This entry covers 8 films that contain antimony. Their electron affinity, band gap and ionisation energy come from PBEsol calculations run in CP2K 2026.2. Before these calculations, all structures had been relaxed with r2SCAN.

```
crystal             crystal structure   film  electron affinity (eV)  band gap (eV)  ionisation energy (eV)
Al3SbPN(010)                       Cm  5.4 Å                   4.663          0.354                    5.02
AlGa4Sb2As3(11-20)                R3m  8.3 Å                   3.928          0.796                    4.72
Ga2BSbAs2(11-20)                 P3m1  3.9 Å                   3.901          1.270                    5.17
Ga2SbAs(11-20)                   P3m1  8.3 Å                   3.893          1.006                    4.90
Al2InSb3(100)                   I-4m2  4.4 Å                   3.818          1.184                    5.00
Al2SbAs(11-20)                   P3m1  8.4 Å                   3.751          1.330                    5.08
Al4GaSb2As3(11-20)                R3m  4.2 Å                   3.738          1.637                    5.38
BaCdSbF(100)                   P4/nmm  4.6 Å                   2.865          0.666                    3.53
```

Al4GaSb2As3(11-20) has the largest band gap in the table, at 1.637 eV, and Al3SbPN(010) the smallest, at 0.354 eV. A larger band gap tends to come with a higher ionisation energy in this table. AlGa4Sb2As3(11-20) and Al3SbPN(010) go against this: AlGa4Sb2As3(11-20) has a band gap of 0.796 eV and Al3SbPN(010) one of 0.354 eV, but the ionisation energy is 4.72 eV for AlGa4Sb2As3(11-20) and 5.02 eV for Al3SbPN(010), so that of AlGa4Sb2As3(11-20) is lower. The 5 crystals that contain arsenic have a mean band gap of 1.208 eV, the others one of 0.735 eV.